Calculations with MACE-MPA-0+D3(BJ) in MACE give the elastic constant C11, elastic constant C12 and volume per atom of 8 crystals of space group P3m1, collected in the table below.

```
crystal    C11 (GPa)  C12 (GPa)  volume per atom (Å³)
MgZnSe2         83.4       46.1                 24.46
Sn4SeS7        135.2       45.8                 22.59
AlIn2AsP2      124.9       54.8                 24.57
ZrSeS          126.8       22.8                 23.35
Al2TeSe         67.5       22.6                 27.46
SiGeN2         255.0       88.0                 12.92
AlAgTe2         71.8       46.5                 26.34
AlSiCN         418.5      145.2                 10.36
```

As a rule, the volume per atom falls as the elastic constant C11 rises in this table. AlIn2AsP2 and MgZnSe2 go against this tendency. AlIn2AsP2 has the higher elastic constant C11 (124.9 GPa against 83.4 GPa), yet its volume per atom is larger than that of MgZnSe2: 24.57 Å³ compared with 24.46 Å³.

On average, the volume per atom comes to 24.46 Å³ for the 4 crystals that contain selenium, and to 18.55 Å³ for the rest. Al2TeSe tops the list for volume per atom with 27.46 Å³, while AlSiCN comes last with 10.36 Å³.